### Table of mean nearest-neighbour distance and net spin moment per atom for elemental crystals

We ran r2SCAN calculations in the unnamed code for 10 elemental crystals. The table shows the resulting mean nearest-neighbour distance and net spin moment per atom.

```
crystal,structure,mean nearest-neighbour distance (Å),net moment per atom (μB)
Ti,bcc,2.8168,1.434
Co,Fd-3m,2.4179,1.866
Fe,bcc,2.4788,2.620
Fe,I-43m,2.3889,2.712
Ni,R-3m,2.4563,0.714
Mn,bcc,2.4110,1.081
Ni,P6_3/mmc,2.4583,0.738
Co,bcc,2.4232,1.915
Fe,I4/mmm,2.4114,0.000
Co,I-43m,2.2954,1.817
```

Of all entries, Fe (I-43m) has the largest net spin moment per atom, 2.712 μB. Fe (I4/mmm) has the smallest one, 0.000 μB. The table shows no clear link between net spin moment per atom and mean nearest-neighbour distance.